**Calculated mean nearest-neighbour distance, maximum zone-centre phonon frequency without LO shift and formation energy of crystals of space group I-4m2**

We start with 8 crystals of space group I-4m2. Their mean nearest-neighbour distance, maximum zone-centre phonon frequency without LO shift and formation energy were calculated with PET-OMat-S in UPET, and the table shows the results.

\begin{tabular}{lrrr}
\hline
crystal & mean nearest-neighbour distance (Å) & max. phonon at Γ, no LO shift (cm⁻¹) & formation energy (eV/atom) \\
\hline
GeSn & 2.88 & 134.5 & 0.1625 \\
Sr2MnReBi4 & 3.04 & 181.4 & -0.0685 \\
MnFePd2 & 2.68 & 229.3 & -0.0807 \\
GaGeSbSe4 & 2.64 & 217.1 & -0.1801 \\
CoRuB2 & 1.98 & 701.0 & -0.2400 \\
NbRuSi2 & 2.59 & 366.2 & -0.2841 \\
Mg2HgTe3 & 2.83 & 265.9 & -0.6336 \\
HfNiRuSi2 & 2.45 & 515.5 & -0.7196 \\
\hline
\end{tabular}

At one end of the range is GeSn, whose formation energy is highest in the table at 0.1625 eV/atom, and at the other end is HfNiRuSi2, whose formation energy is lowest, at −0.7196 eV/atom. The maximum zone-centre phonon frequency without LO shift runs against the formation energy here. In most pairs of crystals, the one with the higher formation energy has the lower maximum zone-centre phonon frequency without LO shift. Not every pair follows this pattern. Compare CoRuB2 and Mg2HgTe3: CoRuB2 has the higher formation energy, −0.2400 eV/atom to −0.6336 eV/atom, and still its maximum zone-centre phonon frequency without LO shift, 701.0 cm⁻¹, is higher than the 265.9 cm⁻¹ of Mg2HgTe3. The 3 crystals that contain ruthenium have a mean formation energy of −0.4146 eV/atom, while the rest average −0.1601 eV/atom.